## Calculated maximum shift of a host atom and outward shift of the neighbours for nitrogen vacancies

We calculated maximum shift of a host atom and outward shift of the neighbours for 7 nitrogen vacancies. The runs used GFN1-xTB in tblite. Results are in the table.

| crystal | crystal structure | defect | max. shift of a host atom (Å) | mean outward shift of neighbours (Å) |
|---|---|---|---|---|
| Ti3CN2 | P-3m1 | N vacancy, cell of 23 atoms | 0.034 | 0.0 |
| Ti2CN | P4/mmm | N vacancy, cell of 31 atoms | 0.040 | 0.0 |
| Ti4CN3 | Cmmm | N vacancy (site 1 of 2), cell of 31 atoms | 0.053 | 0.0 |
| TiN | rock salt | N vacancy, cell of 53 atoms | 0.081 | -0.1 |
| Ti4CN | Cmmm | N vacancy, cell of 23 atoms | 0.111 | 0.0 |
| Si5GeN8 | Pm | N vacancy (site 3 of 8), cell of 41 atoms | 0.448 | -0.2 |
| B2PN | P3m1 | N vacancy, cell of 35 atoms | 1.707 | -0.4 |

Sorting by maximum shift of a host atom roughly reverses the order by outward shift of the neighbours. A larger maximum shift of a host atom mostly means a smaller outward shift of the neighbours. The N vacancy in Ti4CN and the N vacancy in TiN do not fit. With 0.111 Å against 0.081 Å, the N vacancy in Ti4CN has the larger maximum shift of a host atom. Its outward shift of the neighbours, 0.0 Å, is nonetheless larger than that of the N vacancy in TiN, -0.1 Å. The maximum shift of a host atom of the N vacancy in B2PN is the largest in the set (1.707 Å). The maximum shift of a host atom of the N vacancy in Ti3CN2 is the smallest (0.034 Å).